## Calculated maximum gap near the Fermi level and distance to the site's neighbours of arsenic-doped crystals that contain tellurium

The following table summarizes the maximum gap near the Fermi level and distance to the site's neighbours of 10 arsenic-doped crystals that contain tellurium, as calculated with the unnamed plane-wave code at the r2SCAN level.

```
crystal,crystal structure,defect,max. gap near the Fermi level (eV),mean distance to neighbours (Å)
VAg3Te4,P-43m,"As-doped, cell of 32 atoms",0.509,2.49
Mg2AlAgTe4,I-42m,"As-doped, cell of 40 atoms",2.177,2.55
GaTlTeSe,Ama2,"As-doped, cell of 32 atoms",0.682,2.47
WMoTe4,–,"As-doped, sheet, cell of 36 atoms",1.112,2.56
Zn5CdTe6,Cm,"As-doped, cell of 24 atoms",1.530,2.42
HgTe,P3_221,"As-doped, cell of 24 atoms",0.649,2.55
Sb4Te3Se2S,–,"As-doped, sheet, cell of 20 atoms",0.565,2.93
MgCd4Te4S,Cm,"As-doped, cell of 50 atoms",1.281,2.59
CdCu2SiTe4,I-42m,"As-doped, cell of 32 atoms",0.706,2.42
In4CuAg3Te8,P-4,"As-doped, cell of 32 atoms",0.432,2.54
```

No clear relation between the distance to the site's neighbours and the maximum gap near the Fermi level is apparent in this table. Although As-doped Mg2AlAgTe4 and As-doped In4CuAg3Te8 have nearly equal values of the distance to the site's neighbours, 2.55 Å and 2.54 Å, the maximum gap near the Fermi level is 2.177 eV for As-doped Mg2AlAgTe4 and 0.432 eV for As-doped In4CuAg3Te8. The largest maximum gap near the Fermi level in the table is found for As-doped Mg2AlAgTe4 (2.177 eV), and the smallest for As-doped In4CuAg3Te8 (0.432 eV).